Maximum atomic spin moments of crystals that contain fluorine

To get a feel for how such data can be read, we start from a table of 14 crystals that contain fluorine. Their maximum atomic spin moments were calculated with PBE0 in VASP. It is important to know that the atomic positions and cell shapes came from an earlier relaxation with PBEsol. The mean atomic mass is listed only for comparison, since it can be found from the formula without any calculation.

| crystal | mean atomic mass (u) | max. spin moment of an atom (μB) |
|---|---|---|
| MnF2 (P4_2/mnm) | 30.98 | 4.63 |
| MnNiF4 (Cmmm) | 31.60 | 4.62 |
| NaMnF4 (Cmmm) | 25.65 | 3.75 |
| FeF2 (P4_2/mnm) | 31.28 | 3.73 |
| Cs2NaCoF6 (R-3m) | 46.17 | 3.31 |
| Cs4NaLiCo2F12 (R3m) | 45.37 | 3.30 |
| Cs2LiCoF6 (R-3m) | 44.57 | 3.28 |
| CsKMnF6 (F-43m) | 37.88 | 2.88 |
| Rb2MnF6 (Fm-3m) | 37.76 | 2.88 |
| Cs2MnF6 (Fm-3m) | 48.31 | 2.88 |
| K2MnF6 (Fm-3m) | 27.46 | 2.88 |
| CsRbMnF6 (F-43m) | 43.03 | 2.87 |
| Na2MnF6 (Fm-3m) | 23.88 | 2.87 |
| NiF2 (P4_2/mnm) | 32.23 | 1.78 |

It is worth checking whether the maximum atomic spin moment and the mean atomic mass are related, but in this table there is no clear connection between them. Two crystals can be alike in one property and quite different in another. Rb2MnF6 and Na2MnF6 have nearly the same maximum atomic spin moment, 2.88 μB and 2.87 μB, but their mean atomic mass differs clearly, at 37.76 u and 23.88 u.